I calculated the density and mean nearest-neighbour distance of 13 crystals that contain vanadium with HSEsol in the unnamed plane-wave code, and the results are in the table below. The mean atomic mass is given by the formula alone, so it is not a calculated result.

```
crystal             mean atomic mass (u)  density (g/cm³)  mean nearest-neighbour distance (Å)
HfTaVC3 (Imm2)                     74.40           11.693                               2.1618
V2Sn (I4/mmm)                      73.53            8.121                               2.5939
VMoC (P2/m)                        52.97            7.848                               2.0277
Nb2V2CN3 (P4mm)                    42.72            7.430                               2.0326
TiV2MoN4 (P3m1)                    37.72            7.103                               2.0566
V2GaC (P6_3/mmc)                   45.90            6.729                               2.1512
V2C (CdI2 type)                    37.96            6.128                               1.9908
Ti2VSi4Ge2 (C222)                  44.92            5.466                               2.5286
V2AlN (P6_3/mmc)                   35.72            5.356                               2.1411
V2Al (I4/mmm)                      42.96            5.245                               2.5290
VO2 (rutile)                       27.65            4.829                               1.8925
VSi2 (Cmcm)                        35.70            4.731                               2.4258
TiVO4 (P2_12_12_1)                 27.13            4.437                               1.8104
```

Of all the crystals here, HfTaVC3 has the highest density (11.693 g/cm³), while TiVO4 has the lowest (4.437 g/cm³). There is a general tendency for the density and the mean atomic mass to rise together, though not in every case. This does not hold for TiV2MoN4 and Ti2VSi4Ge2. Although TiV2MoN4 has a higher density, 7.103 g/cm³ against 5.466 g/cm³, its mean atomic mass of 37.72 u is lower than the 44.92 u of Ti2VSi4Ge2. The volume per atom explains why Ti2VSi4Ge2 comes out less dense than TiV2MoN4 despite its heavier atoms. Each atom in Ti2VSi4Ge2 has 13.6 Å³, while in TiV2MoN4 it has 8.8 Å³. On average, the density is 7.966 g/cm³ for the 5 crystals that contain carbon and 5.661 g/cm³ for the remaining ones.